### Survey of crystals that contain cadmium: effective electron mass and band gap

Calculations with LDA in VASP give the effective electron mass and band gap of the 10 crystals that contain cadmium listed below. Before these calculations, all structures were relaxed with a different method, PBEsol.

```
crystal,electron mass (mₑ),band gap (eV)
ZnCd3Te4 (P3m1),0.1,0.6
Zn5CdTe5Se (P3m1),0.1,0.3
Cd4SnS6 (Cc),0.1,1.0
MgZnCd2S4 (Pm),0.2,1.5
ThCdSe3 (Cmcm),0.2,0.7
Li2CdSnS4 (Pmn2_1),0.2,1.8
ZnAl3GaCdO8 (R3m),0.3,2.9
MgZn2CdSi2O8 (C2),0.3,2.6
Ta2CdO6 (P4_2/mnm),1.3,2.7
ZnCdW2O8 (P2),1.8,2.8
```

ZnAl3GaCdO8 has the largest band gap in the table, 2.9 eV, and Zn5CdTe5Se has the smallest, at 0.3 eV. Crystals with a larger band gap mostly have a larger effective electron mass as well.

Compare ZnAl3GaCdO8 with Ta2CdO6: a larger band gap for ZnAl3GaCdO8 (2.9 eV against 2.7 eV) comes with a smaller effective electron mass (0.3 mₑ against 1.3 mₑ). Among the 4 crystals that contain oxygen, the mean band gap is 2.8 eV. The other crystals give a mean of 1.0 eV.